Calculated minimum optical phonon frequency and density of states near the Fermi level of crystals of space group P3m1

Here we report calculated minimum optical phonon frequency and density of states near the Fermi level for 11 crystals of space group P3m1. All values come from PBE+D3(BJ) calculations run in the unnamed code.

```
crystal      min. optical phonon at Γ (cm⁻¹)  DOS within 0.2 eV of the Fermi level (states/eV per atom)
ZrHf2Te3Se3                             20.7                                                      0.238
NbWTe2S2                                26.1                                                      0.640
Ti2Se3S                                 38.1                                                      0.294
NbWTeS3                                 28.7                                                      0.696
Ti2SeS3                                 43.3                                                      0.219
TaSeS                                  154.1                                                      0.493
Ge2Se3S                                 27.0                                                      0.214
ScGaTe3                                -30.9                                                      0.294
WSnSeS3                                 30.8                                                      0.279
TiSnSeS3                                31.2                                                      0.337
Ti3SeS5                                 36.8                                                      0.206
```

In this table, the density of states near the Fermi level shows no clear dependence on the minimum optical phonon frequency. Of the crystals listed, 8 contain selenium. Their density of states near the Fermi level averages 0.285 states/eV per atom, against 0.543 states/eV per atom for the remaining ones. At the top end of the density of states near the Fermi level values sits NbWTeS3 with 0.696 states/eV per atom. At the bottom end is Ti3SeS5 with 0.206 states/eV per atom. We list imaginary phonon frequencies as negative numbers in the table. Any negative entry therefore shows that the structure is unstable in this form.